This table holds the defect formation energy and density of states near the Fermi level of 12 point defects in crystals that contain titanium. All values were computed in VASP at the rev-vdW-DF2 level.

| crystal | crystal structure | defect | defect formation energy (eV) | DOS within 0.4 eV of the Fermi level (states/eV per atom) |
|---|---|---|---|---|
| TiWMo2Te8 | Pmm2 | Ti-on-Mo antisite (site 1 of 2), cell of 24 atoms | -0.6 | 0.656 |
| TiTa2MoS8 | Pmm2 | Mo-on-Ta antisite (site 2 of 2), cell of 24 atoms | 0.5 | 0.590 |
| ZrTiSe2S2 | P-3m1 | Se vacancy, cell of 23 atoms | 3.0 | 0.528 |
| TiTe2 | CdI2 type | H interstitial, cell of 28 atoms | 0.6 | 0.517 |
| TiMoSe2S2 | P3m1 | Se vacancy (next to 3 Mo), cell of 23 atoms | 3.1 | 0.441 |
| TiMoTe4 | P-6m2 | F interstitial, +1.5% biaxial strain in the (0001) plane, cell of 25 atoms | -2.9 | 0.424 |
| TiMoTe2Se2 | P-6m2 | Ti vacancy, cell of 23 atoms | 2.2 | 0.391 |
| TiWSe2S2 | P-6m2 | S vacancy, cell of 23 atoms | 1.5 | 0.312 |
| HfTiSe4 | P-3m1 | O interstitial, cell of 25 atoms | -2.0 | 0.294 |
| TiMoSeS3 | P3m1 | Se-on-S antisite (site 1 of 6), cell of 36 atoms | 0.5 | 0.280 |
| HfTiSe2S2 | Pm | Se-on-S antisite (next to 2 Hf and 1 Ti), cell of 24 atoms | 0.6 | 0.235 |
| Hf2TiSe6 | C2/m | Se interstitial, cell of 28 atoms | 1.6 | 0.172 |

In this table the density of states near the Fermi level and the defect formation energy show no clear relation. Taking only the 8 crystals that contain selenium, the mean defect formation energy comes to 1.3 eV, against -0.6 eV for the remaining ones.

The defects are neutral, and their energies are for atoms exchanged with the pure elements.